## Results for films that contain indium: band gap, surface energy and ionisation energy

The table lists the band gap, surface energy and ionisation energy of 11 films that contain indium, calculated with PBEsol in GPAW.

| crystal | crystal structure | film | band gap (eV) | surface energy (J/m²) | ionisation energy (eV) |
|---|---|---|---|---|---|
| ScInN2(001) | I4_1/amd | 9.1 Å | 0.2 | 1.1 | 3.856 |
| In2SbP(11-20) | P3m1 | 6.6 Å | 0.6 | 0.5 | 5.053 |
| Al5InAs6(010) | Cm | 12.2 Å | 0.9 | 0.8 | 5.291 |
| GaInAs2(11-20) | P3m1 | 10.3 Å | 0.9 | 0.5 | 5.026 |
| AlInP2(11-20) | P3m1 | 18.0 Å | 1.2 | 0.7 | 5.262 |
| Ga4InSb2As3(010) | Cm | 4.2 Å | 1.3 | 0.5 | 5.048 |
| AlInO3(11-20) | R3m | 9.7 Å | 1.4 | 1.4 | 5.761 |
| CsInSe3(010) | P2_1/c | 11.8 Å | 1.6 | 0.1 | 4.694 |
| AlIn2P3(11-20) | P3m1 | 4.1 Å | 1.9 | 0.7 | 5.562 |
| Al3In2AsP4(100) | Imm2 | 4.0 Å | 2.0 | 0.7 | 5.751 |
| LiInTe2(11-20) | P3m1 | 4.5 Å | 2.1 | 0.2 | 5.816 |

LiInTe2(11-20) has the largest band gap in the table, 2.1 eV, and ScInN2(001) the smallest, 0.2 eV. As a rule, the band gap is larger for the crystals whose ionisation energy is higher. One exception is Al5InAs6(010) against CsInSe3(010): Al5InAs6(010) has the higher ionisation energy (5.291 eV against 4.694 eV), yet its band gap is smaller (0.9 eV against 1.6 eV).